# Table of volume per atom and density for crystals of space group Pm-3m

Listed below are 14 crystals of space group Pm-3m with their volume per atom and density, as calculated with PBE+SOC in the unnamed plane-wave code. The mean atomic mass listed for each crystal followed from its formula and was not computed.

```
crystal  volume per atom (Å³)  density (g/cm³)  mean atomic mass (u)
In                      29.51             6.46                114.82
Ag                      20.83             8.60                107.87
Ga                      20.17             5.74                 69.72
Te                      33.01             6.42                127.60
Pb                      34.80             9.89                207.20
Ge                      19.90             6.06                 72.63
Au                      20.52            15.94                196.97
Eu                      42.62             5.92                151.96
Sb                      30.08             6.72                121.76
As                      20.33             6.12                 74.92
Cd                      26.83             6.96                112.41
Bi                      36.27             9.57                208.98
Cd3HgO4                 13.90             8.99                 75.23
Sn                      29.47             6.69                118.71
```

The volume per atom ranged from 13.90 Å³ for Cd3HgO4 to 42.62 Å³ for Eu. Crystals with a larger volume per atom tended to have a higher mean atomic mass as well. Not every crystal followed this tendency. In, with a volume per atom of 29.51 Å³, had a larger volume per atom than Au (20.52 Å³), yet its mean atomic mass of 114.82 u was lower than the 196.97 u of Au.